### Calculated ionisation energy, electron affinity and minimum direct gap of films that contain silicon

We calculated the ionisation energy, electron affinity and minimum direct gap of 6 films that contain silicon. The method was rev-vdW-DF2. The calculations ran in VASP. Before these calculations, all structures were relaxed with PBEsol.

<table>
<tr><th>crystal</th><th>crystal structure</th><th>film</th><th>ionisation energy (eV)</th><th>electron affinity (eV)</th><th>minimum direct gap (eV)</th></tr>
<tr><td>SnGeSiC(11-20)</td><td>P3m1</td><td>7.4 Å</td><td>4.721</td><td>4.5</td><td>0.25</td></tr>
<tr><td>Si3Ge(11-20)</td><td>R3m</td><td>7.8 Å, H-capped</td><td>4.848</td><td>3.6</td><td>1.21</td></tr>
<tr><td>Si2GeC(11-20)</td><td>P3m1</td><td>7.0 Å</td><td>4.883</td><td>4.6</td><td>0.46</td></tr>
<tr><td>SiC(10-10)</td><td>P6_3mc</td><td>10.7 Å, H-capped</td><td>5.210</td><td>2.6</td><td>2.60</td></tr>
<tr><td>Si2GeN4(010)</td><td>P2_1/m</td><td>7.4 Å</td><td>6.047</td><td>5.0</td><td>1.04</td></tr>
<tr><td>LiSiNO(100)</td><td>Pca2_1</td><td>5.2 Å</td><td>6.053</td><td>2.7</td><td>3.39</td></tr>
</table>

The minimum direct gap ranges from 0.25 eV for SnGeSiC(11-20) to 3.39 eV for LiSiNO(100). Crystals with a higher ionisation energy mostly have a larger minimum direct gap as well. Compare Si2GeC(11-20) with Si3Ge(11-20). Si2GeC(11-20) has an ionisation energy of 4.883 eV, Si3Ge(11-20) one of 4.848 eV. Still, Si2GeC(11-20) has a smaller minimum direct gap, with 0.46 eV against 1.21 eV.